Calculated values of the mean nearest-neighbour distance and transverse speed of sound are reported here for 12 crystals that contain cobalt. All calculations used PET-OMat-S as implemented in UPET.

```
crystal	structure	mean nearest-neighbour distance (Å)	transverse speed of sound (km/s)
CoNiB2	Amm2	1.9453	4.078
V6CoRh	Pm-3	2.3999	3.564
Co3NiPd2O6	C2/m	1.9249	3.148
Ta3AlCo8	C2/m	2.4868	2.992
Co3Ir2	Immm	2.4698	2.848
TiCoNiMo	F-43m	2.5632	2.774
CoCu	Pmmn	2.4560	2.748
CoPtSi4	P4/mmm	2.3600	2.577
AlCoNiIr	Pmmm	2.5745	2.567
Co5Ni2Pt3	P3m1	2.5044	2.231
MnCoPd3Pt3	P-4m2	2.7411	2.153
CoAg	P4/nmm	2.5654	2.011
```

In general, the transverse speed of sound is lower where the mean nearest-neighbour distance is larger, although the trend is not strict. Ta3AlCo8 and CoPtSi4 run against this tendency. The mean nearest-neighbour distance of Ta3AlCo8 is larger (2.4868 Å against 2.3600 Å), yet its transverse speed of sound is higher (2.992 km/s against 2.577 km/s).